What follows are the calculated lattice parameter c, band gap and formation energy of 9 crystals of space group Immm that contain nitrogen. The method was BEEF-vdW, and the program was VASP 6.6.1.

```
crystal   c (Å)  band gap (eV)  formation energy (eV/atom)
Y2TaN3O   12.31           0.36                       −1.71
Sc2TaN3O  11.60           0.24                       −1.47
La2TaN3O  12.90           0.46                       −1.79
Ti3CN2     9.10           0.00                       −1.43
TaAl2N3O  10.56           0.00                       −0.44
Zr3CN2     9.87           0.00                       −1.48
V3CN2      8.86           0.00                       −0.78
Lu2TaN3O  12.18           0.37                       −1.58
Hf3CN2     9.73           0.00                       −1.51
```

At the top of the lattice parameter c scale sits La2TaN3O, with 12.90 Å. At the bottom sits V3CN2, with 8.86 Å. As a rule, the band gap is larger where the lattice parameter c is larger. Compare Y2TaN3O with Lu2TaN3O. The lattice parameter c is 12.31 Å for Y2TaN3O and 12.18 Å for Lu2TaN3O. The band gap is 0.36 eV for Y2TaN3O and 0.37 eV for Lu2TaN3O. So Y2TaN3O has the larger lattice parameter c but the smaller band gap.